Using VASP with AM05, the bulk modulus and band gap were calculated for each of 10 crystals that contain silicon, and the table records the results.

| crystal | structure | bulk modulus (GPa) | band gap (eV) |
|---|---|---|---|
| SiGe7 | P-43m | 69 | 0.18 |
| Si3Ge5 | P-43m | 76 | 0.31 |
| SiGe | wurtzite | 80 | 0.41 |
| SiGe | NiAs type | 85 | 0.00 |
| Si7Ge | P-43m | 90 | 0.31 |
| TiSiO4 | F-43m | 116 | 4.05 |
| Sr2SiO4 | I4/mmm | 133 | 4.21 |
| LiPd2Si | Heusler | 159 | 0.00 |
| SiC | zinc blende | 221 | 1.23 |
| W2MoSi6 | C222 | 241 | 0.00 |

The highest bulk modulus in the table belonged to W2MoSi6, at 241 GPa, while SiGe7 had the lowest bulk modulus, at 69 GPa. Sorting the crystals by bulk modulus left their band gap values in no recognisable order. Taking only the 5 crystals that contain germanium, we obtained a mean bulk modulus of 80 GPa, compared with 174 GPa for all others.